# A table of crystals of four elements with their Young's modulus, elastic constant C44, elastic constant C33 and band gap

For 13 crystals of four elements, the Young's modulus, elastic constant C44, elastic constant C33 and band gap were calculated with LDA, using SIESTA, and are collected in the table that follows.

| crystal | structure | Young's modulus (GPa) | C44 (GPa) | C33 (GPa) | band gap (eV) |
|---|---|---|---|---|---|
| Sr2TiIrO6 | P4/mmm | 268.9 | 88 | 390.65 | 0.000 |
| Ca2MgSbN | P4/mmm | 144.4 | 71 | 148.93 | 0.000 |
| MgSnSeS | R3m | 87.6 | 45 | 104.00 | 0.452 |
| GeSb2Te2S2 | R3m | 71.8 | 41 | 59.35 | 0.000 |
| BiSbTeSe2 | R3m | 72.1 | 39 | 62.07 | 0.235 |
| InBSbN | R3m | 129.1 | 34 | 231.31 | 0.000 |
| InSb2BrO4 | P4/mmm | 120.0 | 33 | 98.69 | 0.673 |
| BaSrW2O8 | I-4 | 80.8 | 32 | 99.92 | 4.335 |
| CsZn4AsP2 | P4/mmm | 79.4 | 31 | 69.02 | 0.285 |
| AlCd2AgS4 | I-42m | 52.6 | 27 | 84.07 | 1.453 |
| Mg4AsBr3Cl2 | P-62m | 28.6 | 14 | 98.86 | 2.168 |
| CsRb2TaO8 | I-42m | 42.8 | 7 | 65.65 | 3.263 |
| SiPbBiSb | R3m | 40.3 | 6 | 97.99 | 0.000 |

In most cases, the crystals whose elastic constant C44 is higher are also those whose Young's modulus is higher. One exception is GeSb2Te2S2. Its elastic constant C44 of 41 GPa exceeds the 33 GPa of InSb2BrO4, while its Young's modulus, at 71.8 GPa, is lower than that of InSb2BrO4, at 120.0 GPa.